Here are 9 crystals that contain sulfur, and for each one we've got the density and entropy at 298 K, computed with PET-OMAD-S using UPET 0.3.1.

| crystal | density (g/cm³) | entropy at 298 K (J/(K·mol of atoms)) |
|---|---|---|
| IrSbS (P2_13) | 10.509 | 29 |
| Hf2SiGeS2 (P-4m2) | 8.726 | 28 |
| Pb4SeS3 (Pm-3m) | 7.885 | 48 |
| NaBiS2 (R-3m) | 5.233 | 37 |
| KCu4S3 (P4/mmm) | 4.822 | 39 |
| Mg2SnS3 (P-3m1) | 3.733 | 31 |
| Ga2S3 (Cc) | 3.669 | 29 |
| CaMg3S4 (Pm-3m) | 2.667 | 27 |
| K2Li2SeS (Imma) | 2.508 | 32 |

Of all the crystals listed, Pb4SeS3 comes out with the highest entropy at 298 K, 48 J/(K·mol of atoms), while CaMg3S4 has the lowest, 27 J/(K·mol of atoms). There's no obvious trend connecting density with entropy at 298 K in these data.